The effective electron mass, formation energy and minimum direct gap of crystals that contain oxygen from calculations

Below, the table shows the effective electron mass, formation energy and minimum direct gap of 11 crystals that contain oxygen, as we calculate them with PBEsol in VASP 6.6.1.

```
crystal    structure  electron mass (mₑ)  formation energy (eV/atom)  minimum direct gap (eV)
ScTaO4        Cmc2_1                 2.0                     -3.1574                      3.4
La8Te3SO8     P4/mmm                 0.8                     -3.0962                      2.0
BaGeP2O8        C2/m                 0.6                     -2.4597                      4.5
Sr2ZnTeO6       I4/m                 0.3                     -2.1211                      1.7
SnSiO4          Ima2                 0.7                     -2.0454                      2.5
Si2GePbO8         C2                 0.8                     -1.9883                      2.0
BaSrO4        Pmn2_1                 1.1                     -1.9235                      2.8
Li2GaBiO4      P-3m1                 0.3                     -1.4799                      2.2
RbNaSeO4       P-3m1                 0.5                     -1.4014                      3.6
AlNO4         P3_121                 0.5                     -1.1174                      5.7
RbKAu2O4        Amm2                 1.5                     -0.8642                      1.9
```

In this table, the effective electron mass and the formation energy show no clear relation. Some of these crystals exist only on paper, and calculations like these do not reveal whether all of them can be made.